Below are 16 crystals with the fcc structure with their density and mean nearest-neighbour distance, all computed with PET-MAD-S 1.6 using UPET.

```
crystal,density (g/cm³),mean nearest-neighbour distance (Å)
Re,20.983,2.75
Au,18.356,2.93
Hf,13.187,3.17
Th,12.551,3.51
Pb,11.003,3.54
Ag,10.257,2.91
Cd,8.758,3.11
Mn,8.678,2.46
Ac,8.293,4.01
Ga,6.496,2.93
La,6.369,3.71
Ti,4.483,2.93
Al,2.813,2.82
Mg,1.762,3.19
Na,1.015,3.76
Li,0.549,3.10
```

- No crystal in the table exceeds Ac in mean nearest-neighbour distance (4.01 Å), and none falls below Mn (2.46 Å).
- No pattern connecting density and mean nearest-neighbour distance emerges from this table.
- Ga and La have nearly the same density (6.496 g/cm³ and 6.369 g/cm³) but clearly different mean nearest-neighbour distances (2.93 Å and 3.71 Å).